### Net spin moment per atom and degree of spin polarisation near the Fermi level across crystals of four elements

I ran LDA calculations in FLEUR MaX-R8.1 for 7 crystals of four elements, and the table collects the resulting net spin moment per atom and degree of spin polarisation near the Fermi level. For the structures themselves, a relaxation with PBEsol was done first, and these calculations start from it. The average atomic mass is just a consequence of the composition, so it is not an output of the calculations.

```
crystal              net moment per atom (μB)  mean atomic mass (u)  degree of spin polarisation (%)
HfTiCrN3 (Imm2)                           0.3                    53                               20
Hf2Nb2CrN5 (I4/mmm)                       0.2                    66                                9
Hf2VRu2N5 (I4/mmm)                        0.1                    68                               21
Fe2Co3Ni2Pt (Pmmm)                        1.4                    75                               35
FeCo3Cu3W (P-4m2)                         0.5                    76                               46
CrW2CN2 (Imm2)                            0.4                    77                               23
NdBi2BrO4 (P4/mmm)                        0.4                    88                               98
```

Of all the entries, NdBi2BrO4 comes out with the highest degree of spin polarisation near the Fermi level (98 %) and Hf2Nb2CrN5 with the lowest (9 %). If you compare mean atomic masses and degrees of spin polarisation near the Fermi level, the crystals with the higher mean atomic masses mostly also have the higher degrees of spin polarisation near the Fermi level. Hf2Nb2CrN5 goes against this. Its mean atomic mass is higher than that of HfTiCrN3 (66 u against 53 u), yet its degree of spin polarisation near the Fermi level is lower (9 % against 20 %). Splitting the table helps here: the 4 crystals that contain nitrogen average 18 % in degree of spin polarisation near the Fermi level, the others 60 %.